Computed Debye temperature and shear modulus for crystals that contain arsenic

For 10 crystals that contain arsenic, the Debye temperature and shear modulus given in the table were obtained from PBEsol calculations performed with GPAW.

<table>
<tr><th>crystal</th><th>structure</th><th>elastic Debye temperature (K)</th><th>shear modulus (GPa)</th></tr>
<tr><td>Mg3BiAs</td><td>C2/m</td><td>226</td><td>18.9</td></tr>
<tr><td>Ag3As</td><td>Cu3Au type</td><td>227</td><td>29.4</td></tr>
<tr><td>CdSiSbAs</td><td>I2_12_12_1</td><td>253</td><td>27.2</td></tr>
<tr><td>In2AsP</td><td>R3m</td><td>263</td><td>29.2</td></tr>
<tr><td>GaAlAs2</td><td>I-42d</td><td>351</td><td>40.4</td></tr>
<tr><td>GaAl3As4</td><td>Pmm2</td><td>365</td><td>39.9</td></tr>
<tr><td>TaAs2</td><td>I4/mmm</td><td>372</td><td>91.4</td></tr>
<tr><td>RuSbAs</td><td>Pmn2_1</td><td>409</td><td>95.3</td></tr>
<tr><td>Lu2VAsO8</td><td>I-4m2</td><td>428</td><td>59.1</td></tr>
<tr><td>Rb2BiAsO6</td><td>Fm-3m</td><td>496</td><td>88.2</td></tr>
</table>

The Debye temperature is highest for Rb2BiAsO6 (496 K) and lowest for Mg3BiAs (226 K). The shear modulus and the Debye temperature tend to increase together, so that crystals whose shear modulus is higher mostly show a higher Debye temperature. This trend does not hold for every pair, however. Of TaAs2 and Lu2VAsO8, TaAs2 has the higher shear modulus (91.4 GPa against 59.1 GPa), yet its Debye temperature (372 K) is lower than that of Lu2VAsO8 (428 K).